Below are 6 crystals that contain arsenic. For each one, VASP 6.6.1 calculations at the r2SCAN (shifted to the G0W0@r2SCAN gap) level give the extinction coefficient at 589 nm, extinction coefficient at 193 nm, onset of strong absorption and refractive index at 589 nm shown.

```
crystal      structure  extinction coefficient at 589 nm  extinction coefficient at 193 nm  onset of absorption above 10 per μm (eV)  refractive index at 589 nm
MgSiAs2          I-42d                              0.00                              2.44                                     2.954                        3.27
Mg2AsP7             P1                              0.12                              2.56                                     2.784                        3.38
AlGa4In3As8         Pm                              0.23                              2.89                                     2.553                        3.59
MgAs2P2         P2_1/c                              0.25                              2.67                                     2.345                        3.63
MgAs3P              Pc                              0.37                              2.71                                     2.197                        3.80
MgAs4           P2_1/c                              0.46                              2.57                                     2.112                        3.91
```

The refractive index at 589 nm ranges from 3.27 for MgSiAs2 up to 3.91 for MgAs4. If you rank the crystals by refractive index at 589 nm and then by onset of strong absorption, the second list is the first one turned upside down.